Computed formation energy, volume per atom and net spin moment per atom of crystals that contain silicon

The following 11 crystals that contain silicon were calculated with PBE in VASP, and the table reports their formation energy, volume per atom and net spin moment per atom. The mean atomic mass is not a calculated result but follows directly from the chemical formula.

```
crystal	structure	formation energy (eV/atom)	mean atomic mass (u)	volume per atom (Å³)	net moment per atom (μB)
HfMnSi2	Immm	-0.668	72.4	14.3	0.00
Ti3V3Si2Ge	P-62m	-0.539	47.2	14.8	0.18
MnPd3SiGe	Pnma	-0.486	79.2	14.7	0.58
Mn4CoSiB2	I4/mcm	-0.374	41.0	10.1	1.21
TiNiSi	Pnma	-0.846	44.9	13.2	0.00
ScV5Si5	C2/m	-0.613	40.0	13.8	0.00
CrNiSi	Pnma	-0.377	46.3	12.1	0.00
Zr3Fe3Si5Sn	Immm	-0.604	58.4	15.0	0.00
V2Cr4Si5	Ibam	-0.411	40.9	12.3	0.24
Zr2MnSi3Ge	Cmcm	-0.577	56.3	16.5	0.30
VSiP3	Pnma	-0.217	34.4	17.4	0.40
```

Splitting the table by whether the crystals contain manganese gives mean net spin moments per atom of 0.52 μB for those 4 and 0.12 μB for the rest. A larger net spin moment per atom usually goes with a higher formation energy in this table. One departure concerns Zr2MnSi3Ge and CrNiSi. The net spin moment per atom is 0.30 μB for Zr2MnSi3Ge and 0.00 μB for CrNiSi, while the formation energy is -0.577 eV/atom and -0.377 eV/atom respectively, so the formation energy of Zr2MnSi3Ge is lower despite the larger net spin moment per atom.